Calculated longitudinal speed of sound, Poisson's ratio, elastic constant C13 and elastic constant C44 for crystals of three elements

The table lists the longitudinal speed of sound, Poisson's ratio, elastic constant C13 and elastic constant C44 of 7 crystals of three elements, all calculated with PBE+D3 in CP2K 2026.2.

```json
[
  {"crystal": "H4NF (P6_3mc)", "longitudinal speed of sound (km/s)": 6.4, "Poisson's ratio": 0.42, "C13 (GPa)": 28, "C44 (GPa)": 5},
  {"crystal": "CsRbBr2 (R-3m)", "longitudinal speed of sound (km/s)": 2.3, "Poisson's ratio": 0.27, "C13 (GPa)": 8, "C44 (GPa)": 8},
  {"crystal": "LiAgH2 (R-3m)", "longitudinal speed of sound (km/s)": 3.5, "Poisson's ratio": 0.29, "C13 (GPa)": 14, "C44 (GPa)": 9},
  {"crystal": "ZnHg2Te3 (I-4m2)", "longitudinal speed of sound (km/s)": 3.0, "Poisson's ratio": 0.35, "C13 (GPa)": 37, "C44 (GPa)": 20},
  {"crystal": "AlInP2 (R3m)", "longitudinal speed of sound (km/s)": 5.8, "Poisson's ratio": 0.28, "C13 (GPa)": 38, "C44 (GPa)": 33},
  {"crystal": "LuBiO3 (P3m1)", "longitudinal speed of sound (km/s)": 4.1, "Poisson's ratio": 0.41, "C13 (GPa)": 99, "C44 (GPa)": 58},
  {"crystal": "GaAlN2 (P4/mmm)", "longitudinal speed of sound (km/s)": 9.2, "Poisson's ratio": 0.20, "C13 (GPa)": 166, "C44 (GPa)": 256}
]
```

Crystals with a higher elastic constant C44 tend to have a higher elastic constant C13 as well. CsRbBr2 and H4NF provide a counterexample. The elastic constant C44 of CsRbBr2 is higher (8 GPa against 5 GPa), but the elastic constant C13 of CsRbBr2 is lower (8 GPa against 28 GPa).